Formation energy, lattice parameter a and density across crystals of space group Cmmm that contain antimony

This table holds formation energy, lattice parameter a and density for 7 crystals of space group Cmmm that contain antimony, all calculated in SevenNet at the SevenNet-0 level.

```json
[
  {"crystal": "Sb4TeSO4", "formation energy (eV/atom)": -0.8036, "a (Å)": 5.4362, "density (g/cm³)": 6.63},
  {"crystal": "InAu3BiSb", "formation energy (eV/atom)": -0.0361, "a (Å)": 5.7689, "density (g/cm³)": 11.40},
  {"crystal": "NbSb2O7F", "formation energy (eV/atom)": -1.7405, "a (Å)": 6.4363, "density (g/cm³)": 5.59},
  {"crystal": "Sb3O7F", "formation energy (eV/atom)": -1.3662, "a (Å)": 6.4998, "density (g/cm³)": 6.02},
  {"crystal": "NbSbO4", "formation energy (eV/atom)": -1.9222, "a (Å)": 7.0764, "density (g/cm³)": 5.55},
  {"crystal": "K2BiSbF12", "formation energy (eV/atom)": -2.3623, "a (Å)": 7.5904, "density (g/cm³)": 3.61},
  {"crystal": "NbSbS4", "formation energy (eV/atom)": -0.4617, "a (Å)": 8.6148, "density (g/cm³)": 3.97}
]
```

Lattice parameter a ranges from 5.4362 Å for Sb4TeSO4 to 8.6148 Å for NbSbS4. As a rule, the lattice parameter a is smaller in crystals whose density is higher. InAu3BiSb and Sb4TeSO4 break the pattern. Density: 11.40 g/cm³ for InAu3BiSb, 6.63 g/cm³ for Sb4TeSO4. Lattice parameter a: 5.7689 Å for InAu3BiSb, 5.4362 Å for Sb4TeSO4, so the lattice parameter a of InAu3BiSb is larger.